**Calculated values of effective electron mass and Young's modulus for crystals that contain lutetium**

For 11 crystals that contain lutetium, we calculated the effective electron mass and Young's modulus with PBEsol, using the unnamed code. The results are given below.

\begin{tabular}{lrr}
\hline
crystal & electron mass (mₑ) & Young's modulus (GPa) \\
\hline
LuYV2O8 (I-4) & 2.472 & 164 \\
Lu2Mn2O7 (Fd-3m) & 0.677 & 300 \\
LuScO3 (R-3c) & 0.622 & 132 \\
LaLu3Zr4O14 (R-3m) & 0.582 & 232 \\
Lu6AlGaO12 (R-3) & 0.433 & 192 \\
Lu2Si2O7 (P2\_1/m) & 0.431 & 168 \\
Lu4ScAl2GaO12 (R3) & 0.428 & 210 \\
Lu2Sn2O7 (C2/m) & 0.380 & 100 \\
Lu3InN4 (C2/m) & 0.313 & 298 \\
LuAlIn2O6 (R3) & 0.278 & 196 \\
LuGa2InO6 (P-3m1) & 0.263 & 204 \\
\hline
\end{tabular}

LuYV2O8 has the largest effective electron mass in the table, and LuGa2InO6 has the smallest effective electron mass. No systematic trend connects the effective electron mass with the Young's modulus in the table.